The table below lists the change in volume per atom and maximum atomic spin moment of 11 point defects in crystals that contain nitrogen, calculated with r2SCAN in VASP 6.6.1.

| crystal | crystal structure | defect | change in volume (%) | max. spin moment of an atom (μB) |
|---|---|---|---|---|
| InN | rock salt | 25% V | -5.6 | 1.989 |
| Si2Ge3SnN8 | Pm | In-doped, cell of 28 atoms | 3.3 | 0.237 |
| Si3N4 | P6_3/m | Sb-doped, cell of 28 atoms | 4.2 | 0.225 |
| MgSiN2 | Pna2_1 | 12.5% Sb | 4.1 | 0.188 |
| NaSi2N3 | Cmc2_1 | 16.7% Cd | 1.3 | 0.318 |
| Si2GeN4 | P2_1/m | C-doped, cell of 28 atoms | 1.4 | 0.386 |
| Y2Sc3N5 | Immm | Si-doped, cell of 30 atoms | 4.4 | 0.207 |
| GaN | zinc blende | Au-doped, cell of 32 atoms | 2.0 | 0.515 |
| Mg2SiGeN4 | Pc | 12.5% S | 9.1 | 0.130 |
| TaNO | P2_1/c | P-doped, cell of 24 atoms | 2.9 | 0.293 |
| ScAlN2 | P3m1 | Se-doped, cell of 36 atoms | 3.3 | 0.133 |

A tendency can be observed for the change in volume per atom to be smaller in crystals whose maximum atomic spin moment is larger, though not without exceptions. Sb-doped Si3N4 departs from this tendency: its maximum atomic spin moment is larger than that of Se-doped ScAlN2 (0.225 μB against 0.133 μB), yet its change in volume per atom is larger (4.2 % against 3.3 %).

Another case of this kind concerns Au-doped GaN and NaSi2N3 with 16.7% Cd. Of the two, Au-doped GaN has the larger maximum atomic spin moment, 0.515 μB as opposed to 0.318 μB, whereas its change in volume per atom is larger: 2.0 % against 1.3 % for NaSi2N3 with 16.7% Cd. Of the crystals in the table, Mg2SiGeN4 with 12.5% S has the largest change in volume per atom (9.1 %) and InN with 25% V the smallest (-5.6 %).